For 9 crystals of four elements, elastic constant C11 and minimum optical phonon frequency were calculated with Stillinger-Weber using LAMMPS. The results are listed below.

| crystal | C11 (GPa) | min. optical phonon at Γ (cm⁻¹) |
|---|---|---|
| ZnCd2Hg3Te6 (P3m1) | 71.36 | 20.03 |
| Cd3Hg3Se5S (P3m1) | 90.24 | 26.96 |
| Cd3Hg2Te3Se2 (R3m) | 75.24 | 27.20 |
| Zn4Cd4SeS7 (P3m1) | 131.08 | 31.60 |
| Zn3Cd2Te3Se2 (R3m) | 85.33 | 36.50 |
| Zn2HgTe2S (P3m1) | 103.58 | 43.14 |
| Zn3CdTe2Se2 (P-4m2) | 98.40 | 56.83 |
| Zn5Te2SeS2 (I-4m2) | 153.91 | 59.04 |
| Zn3CdSe3S (R3m) | 127.87 | 113.71 |

Of all entries, Zn3CdSe3S shows the highest minimum optical phonon frequency and ZnCd2Hg3Te6 the lowest: 113.71 cm⁻¹ against 20.03 cm⁻¹. Crystals with a higher elastic constant C11 mostly have a higher minimum optical phonon frequency as well. Zn4Cd4SeS7 and Zn3CdTe2Se2 do not fit this pattern. Elastic constant C11 is higher for Zn4Cd4SeS7 (131.08 GPa against 98.40 GPa), while its minimum optical phonon frequency is lower (31.60 cm⁻¹ against 56.83 cm⁻¹). Mean minimum optical phonon frequency is 29.33 cm⁻¹ for the 4 crystals that contain mercury and 59.54 cm⁻¹ for the rest.